**Calculated effective hole mass, band gap and effective electron mass of crystals that contain oxygen**

In this table you will find 6 crystals that contain oxygen. I computed their effective hole mass, band gap and effective electron mass with LDA, running CP2K 2026.2. For the structures I relied on a prior relaxation with r2SCAN, a separate method from the one behind these numbers. The column with the mean atomic mass needs no calculation, since the formula already fixes it.

```
crystal     structure  hole mass (mₑ)  band gap (eV)  electron mass (mₑ)  mean atomic mass (u)
Ti2SnPb3O9       P4mm             0.6            1.6               0.748                  65.3
LaScAl2O6      P4/mmm             0.7            1.9               0.638                  33.4
AlHO2            Pa-3             1.1            5.5               0.381                  15.0
Mg4Zn3O7         R-3m             1.2            2.3               0.306                  29.0
MgZnO2          P-3m1             1.2            1.8               0.293                  30.4
ZnSnO3            R-3             2.1            1.3               0.179                  46.4
```

If I compare two crystals from the table, the one with the higher mean atomic mass more often than not has the smaller band gap. Compare Ti2SnPb3O9 and ZnSnO3. The mean atomic mass is 65.3 u for Ti2SnPb3O9 and 46.4 u for ZnSnO3, the band gap 1.6 eV and 1.3 eV. Here the crystal with the higher mean atomic mass has the larger band gap, contrary to the trend. If we sort the table by band gap, ZnSnO3 comes at one end with 1.3 eV and AlHO2 at the other with 5.5 eV.